This table gives the maximum gap near the Fermi level, change in volume per atom and distance to the site's neighbours of 16 point defects in crystals that contain oxygen as calculated with PBEsol in VASP.

| crystal | crystal structure | defect | max. gap near the Fermi level (eV) | change in volume (%) | mean distance to neighbours (Å) |
|---|---|---|---|---|---|
| LiTaGeO5 | C2/c | In-doped, cell of 32 atoms | 3.71 | 2.6 | 2.026 |
| Bi2SeO2 | I4/mmm | 25% Pb | 0.69 | 0.6 | 2.402 |
| PbTiO3 | P4mm | 25% Al | 2.19 | 0.0 | 2.353 |
| CsClO3 | P2_1/m | 25% Se | 4.52 | 0.5 | 1.677 |
| Li2TiGeO5 | P4/nmm | Al-doped, cell of 36 atoms | 3.69 | 0.3 | 1.764 |
| SrTiO3 | P4mm | Ga-doped, cell of 30 atoms | 2.23 | 0.0 | 1.972 |
| HfSiO4 | I4_1/amd | Sc-doped, cell of 36 atoms | 5.26 | 0.3 | 2.213 |
| Mg3Zn2O5 | R-3m | Ga-doped, cell of 40 atoms | 2.09 | 1.2 | 2.070 |
| Si3SnO8 | Cmmm | B-doped, cell of 24 atoms | 3.51 | 4.0 | 1.815 |
| HfSnO4 | Pmn2_1 | Ta-doped, cell of 24 atoms | 2.04 | 1.0 | 2.014 |
| PbAs2O6 | P-31m | Sn-doped, cell of 27 atoms | 1.98 | 0.0 | 2.064 |
| Bi2SO2 | I4/mmm | Cl-doped, cell of 25 atoms | 0.87 | 6.7 | 2.737 |
| RbYO2 | R-3m | Zr-doped, cell of 28 atoms | 3.60 | -1.7 | 2.162 |
| SiBi12O20 | I23 | H-doped, cell of 33 atoms | 2.13 | -0.6 | 2.229 |
| CuCrO2 | C2/m | Co-doped, cell of 32 atoms | 0.90 | -1.0 | 1.918 |
| Ba3Zr2O7 | I4/mmm | Cl-doped, cell of 24 atoms | 2.86 | 5.0 | 2.436 |

No crystal here exceeds Cl-doped Bi2SO2 in change in volume per atom, which reaches 6.7 %, and none falls below Zr-doped RbYO2, which comes to -1.7 %. In these data the distance to the site's neighbours does not follow the change in volume per atom in any evident way.